Listed below are 7 crystals of space group C2/m together with their volume per atom, density and formation energy. These values were obtained from MACE-MPA-0 calculations in MACE. The mean atomic mass listed in the table is obtained from the formula and not from the calculations.

| crystal | volume per atom (Å³) | mean atomic mass (u) | density (g/cm³) | formation energy (eV/atom) |
|---|---|---|---|---|
| Mn3NiTe4 | 22.0 | 92 | 6.919 | -0.1385 |
| Cu3Au5Sn8 | 22.1 | 133 | 9.960 | -0.1330 |
| Hf3NbO8 | 12.7 | 63 | 8.269 | -3.4172 |
| Sn3Te2Se | 31.0 | 115 | 6.160 | -0.3444 |
| KScHf2O6 | 16.2 | 54 | 5.522 | -3.3168 |
| Ga2In3Te3Se2 | 27.2 | 102 | 6.255 | -0.3392 |
| Ti3CrN4 | 9.2 | 31 | 5.654 | -1.4403 |

The highest formation energy in the table belongs to Cu3Au5Sn8 (-0.1330 eV/atom). The lowest belongs to Hf3NbO8 (-3.4172 eV/atom). In general, crystals with a higher mean atomic mass also have a higher formation energy, although the relation is not strict. This does not hold for Hf3NbO8 and Ti3CrN4. The mean atomic mass is 63 u for Hf3NbO8 and 31 u for Ti3CrN4, whereas the formation energy is -3.4172 eV/atom for Hf3NbO8 and -1.4403 eV/atom for Ti3CrN4, so that the formation energy of Hf3NbO8 is lower. A further exception concerns Sn3Te2Se and Mn3NiTe4: Sn3Te2Se has the higher mean atomic mass (115 u against 92 u), yet its formation energy (-0.3444 eV/atom) is lower than that of Mn3NiTe4 (-0.1385 eV/atom). Separating the 3 crystals that contain tellurium from the rest gives mean formation energies of -0.2740 eV/atom and -2.0768 eV/atom, respectively.